Mean nearest-neighbour distance and density of crystals of space group R3m

16 crystals of space group R3m listed. Their mean nearest-neighbour distance and density were calculated with rev-vdW-DF2, run in Quantum ESPRESSO. Not computed: mean atomic mass. It is fixed by the formula.

| crystal | mean nearest-neighbour distance (Å) | mean atomic mass (u) | density (g/cm³) |
|---|---|---|---|
| CdSnPbTe4 | 3.0614 | 136 | 7.18 |
| ScGeSbTe4 | 2.9312 | 107 | 5.97 |
| GeTe | 2.8433 | 100 | 6.04 |
| InTe | 2.8376 | 121 | 5.58 |
| SnAs2Te2Se2 | 2.8191 | 97 | 6.08 |
| InTlGeI3Cl3 | 2.7219 | 98 | 4.97 |
| Ga2Ge3Se6 | 2.5982 | 76 | 5.54 |
| TiPbS3 | 2.5373 | 70 | 5.24 |
| WSeS | 2.4603 | 98 | 8.44 |
| PdPtSe2 | 2.4569 | 115 | 9.69 |
| Ga2SeS | 2.4144 | 63 | 4.45 |
| SiP | 2.2798 | 30 | 2.40 |
| ZrSi4Ge4C | 2.2692 | 51 | 4.28 |
| ZrBeTeC | 2.1015 | 60 | 5.95 |
| Si3GePb2C4 | 2.0505 | 62 | 6.66 |
| Si3GeSn2C4 | 2.0254 | 44 | 4.95 |

Sorting by mean atomic mass roughly sorts by density too. A higher mean atomic mass mostly goes with a higher density. InTlGeI3Cl3 is an exception with respect to Si3GePb2C4. Its mean atomic mass is higher (98 u against 62 u), but its density is lower (4.97 g/cm³ against 6.66 g/cm³). InTlGeI3Cl3 is the less dense one. Its atoms are heavier than those of Si3GePb2C4. But its volume per atom is 32.609 Å³, against 15.445 Å³. Since density is mass over volume per atom, the extra room decides it. A further exception is InTe versus WSeS. InTe has mean atomic mass 121 u and density 5.58 g/cm³. WSeS has mean atomic mass 98 u and density 8.44 g/cm³. The higher mean atomic mass goes with the lower density here too. Volume per atom: 36.069 Å³ for InTe, 19.339 Å³ for WSeS. Density is mean atomic mass over volume per atom. So InTe is less dense than WSeS, although its atoms are heavier. The 4 crystals that contain silicon average 4.57 g/cm³ in density. The others average 6.26 g/cm³. Largest value of density is for PdPtSe2 (9.69 g/cm³). Smallest is for SiP (2.40 g/cm³).